We ran PBE+U calculations in VASP 6.6.1 on 18 crystals that contain vanadium, and the table shows the resulting maximum atomic spin moment and formation energy.

| crystal | structure | max. spin moment of an atom (μB) | formation energy (eV/atom) |
|---|---|---|---|
| V3Cd2O8 | C2/m | 1.04 | −2.175 |
| VFeO4 | Cmcm | 4.31 | −2.072 |
| BaSr2V3O9 | C222_1 | 1.06 | −2.903 |
| Sr4V3RuO12 | Im-3m | 1.13 | −2.745 |
| VB2O4F | P3_2 | 1.95 | −2.745 |
| V2Mn3In3O14 | P31m | 4.10 | −1.817 |
| VFeCuO4 | C222_1 | 3.72 | −1.735 |
| NaTiVO4 | Pnma | 1.87 | −2.864 |
| Li2Ti2VO7 | P2_1/m | 1.03 | −2.984 |
| CsVAgF6 | Imma | 1.17 | −2.702 |
| Sr3MgV2O9 | P-3m1 | 0.00 | −2.954 |
| Li4VO4 | Cmcm | 0.97 | −2.367 |
| Li2VMnO5 | P4/nmm | 4.04 | −2.198 |
| KVSi3O9 | P-6c2 | 0.00 | −2.908 |
| Sr3Ca3V5O15 | P1 | 1.66 | −2.882 |
| RbScV2O7 | P2/c | 0.00 | −2.721 |
| V2MnNiO6 | P-1 | 4.59 | −2.079 |
| Rb2K2V5O12 | P-3m1 | 2.37 | −2.280 |

VFeCuO4 shows the highest formation energy in this set, −1.735 eV/atom, and Li2Ti2VO7 the lowest, −2.984 eV/atom. Sorting the table by maximum atomic spin moment shows the formation energy mostly rising with it, so crystals with a larger maximum atomic spin moment usually have a higher formation energy.

One exception to this is VB2O4F, which has a larger maximum atomic spin moment than V3Cd2O8 (1.95 μB against 1.04 μB), yet its formation energy of −2.745 eV/atom is lower than the −2.175 eV/atom of V3Cd2O8. V3Cd2O8 and BaSr2V3O9 match closely in maximum atomic spin moment (1.04 μB versus 1.06 μB) but are well apart in formation energy, where V3Cd2O8 has −2.175 eV/atom and BaSr2V3O9 has −2.903 eV/atom. For the 3 crystals that contain manganese, the formation energy averages −2.031 eV/atom, whereas the other crystals come to −2.602 eV/atom on average.